## Comparison of band gap, shear modulus and elastic constant C44 across crystals of space group R3m

For 9 crystals of space group R3m, the band gap, shear modulus and elastic constant C44 were calculated with LDA, using CP2K, and the results are collected in the following table. The column of mean atomic masses was derived from the formulas, not from the calculations.

| crystal | band gap (eV) | shear modulus (GPa) | mean atomic mass (u) | C44 (GPa) |
|---|---|---|---|---|
| Ga2PBr | 1.0 | 14 | 62.6 | 6 |
| AlBP2 | 0.4 | 76 | 24.9 | 65 |
| Sc2Te2Se | 0.3 | 21 | 84.8 | 12 |
| GaBP2 | 0.3 | 83 | 35.6 | 76 |
| Al3GaSbAs3 | 0.3 | 40 | 62.1 | 35 |
| Si7Sn3 | 0.2 | 50 | 55.3 | 45 |
| MgSnN2 | 0.0 | 64 | 42.8 | 52 |
| Hg2AsBr | 0.0 | 5 | 139.0 | 1 |
| InBP2 | 0.0 | 44 | 46.9 | 43 |

At one end of the range lies GaBP2, whose shear modulus of 83 GPa is the highest in the table. At the other end lies Hg2AsBr, with 5 GPa. The order of the crystals by elastic constant C44 is identical to their order by shear modulus. The table may be divided into the 3 crystals that contain boron and the others. The mean shear modulus is 68 GPa in the first group and 32 GPa in the second.

The band gaps from LDA are, as a rule, smaller than measured band gaps.